This memo reports minimum direct gap and formation energy for 8 crystals that contain tellurium. All values come from PBE calculations in Quantum ESPRESSO.

| crystal | structure | minimum direct gap (eV) | formation energy (eV/atom) |
|---|---|---|---|
| Zn5Te2SeS2 | I-4m2 | 0.9 | -0.6239 |
| CsLiTeO4 | I-4 | 2.9 | -1.3949 |
| CdPbTe2 | Pmn2_1 | 1.0 | -0.3395 |
| ZnCdTe2 | P3m1 | 0.6 | -0.4308 |
| LuTlTe2 | R-3m | 1.5 | -1.0159 |
| Mg2Zn3Cd2Te7 | R3m | 0.8 | -0.5707 |
| Sc2Ge2Te5 | Cm | 1.0 | -0.6770 |
| Li3TaTe4O12 | P1 | 3.2 | -1.5100 |

Li3TaTe4O12 tops the table in minimum direct gap with 3.2 eV. ZnCdTe2 sits at the bottom with 0.6 eV. Crystals with a larger minimum direct gap mostly have a lower formation energy. Compare CdPbTe2 and Mg2Zn3Cd2Te7. The minimum direct gap of CdPbTe2 is larger, 1.0 eV against 0.8 eV, yet its formation energy of -0.3395 eV/atom is higher than the -0.5707 eV/atom of Mg2Zn3Cd2Te7. Splitting the table, the 3 crystals that contain zinc give a mean minimum direct gap of 0.8 eV, the remaining ones 1.9 eV.

Some of these crystals exist only on paper, and calculations of this kind do not show whether all of them can be made.